**Overview of sheets that contain selenium with calculated energy above the bulk and density of states near the Fermi level**

This table gives calculated values, not measured ones: the energy above the bulk and density of states near the Fermi level of 12 sheets that contain selenium, obtained with LDA in SIESTA 5.4.2.

<table>
<tr><th>crystal</th><th>form</th><th>energy above the bulk (J/m²)</th><th>DOS within 0.2 eV of the Fermi level (states/eV per atom)</th></tr>
<tr><td>ZrSnSe2S2</td><td>single layer</td><td>0.21</td><td>0.20</td></tr>
<tr><td>TiSnSe4</td><td>4 layers</td><td>0.28</td><td>0.31</td></tr>
<tr><td>HfTeSe</td><td>single layer</td><td>0.32</td><td>0.23</td></tr>
<tr><td>YMoSe3</td><td>2 layers</td><td>0.33</td><td>0.61</td></tr>
<tr><td>TiSnSe2S2</td><td>2 layers</td><td>0.34</td><td>0.26</td></tr>
<tr><td>TaSnSe4</td><td>3 layers</td><td>0.36</td><td>0.41</td></tr>
<tr><td>TaPtSeS3</td><td>single layer</td><td>0.37</td><td>0.63</td></tr>
<tr><td>TiPtTe2Se2</td><td>3 layers</td><td>0.37</td><td>0.27</td></tr>
<tr><td>TiSe2</td><td>single layer</td><td>0.39</td><td>0.29</td></tr>
<tr><td>VSeS</td><td>3 layers</td><td>0.40</td><td>0.82</td></tr>
<tr><td>TaSe2</td><td>2 layers</td><td>0.45</td><td>0.66</td></tr>
<tr><td>Ni2TeSe</td><td>3 layers</td><td>0.77</td><td>1.00</td></tr>
</table>

The energy above the bulk ranges from 0.21 J/m² for ZrSnSe2S2 to 0.77 J/m² for Ni2TeSe. Where the energy above the bulk is higher, the density of states near the Fermi level is mostly higher too. TiPtTe2Se2 departs from this tendency: its energy above the bulk is higher than that of YMoSe3 (0.37 J/m² against 0.33 J/m²), yet its density of states near the Fermi level is lower (0.27 states/eV per atom against 0.61 states/eV per atom). The comparison of TiSnSe2S2 with TiSnSe4 gives another counterexample. Although TiSnSe2S2 has the higher energy above the bulk of the two (0.34 J/m² against 0.28 J/m²), its density of states near the Fermi level is lower than that of TiSnSe4, at 0.26 states/eV per atom against 0.31 states/eV per atom. Averaged over the 3 crystals that contain tellurium, the energy above the bulk is 0.49 J/m², compared with 0.35 J/m² for the rest.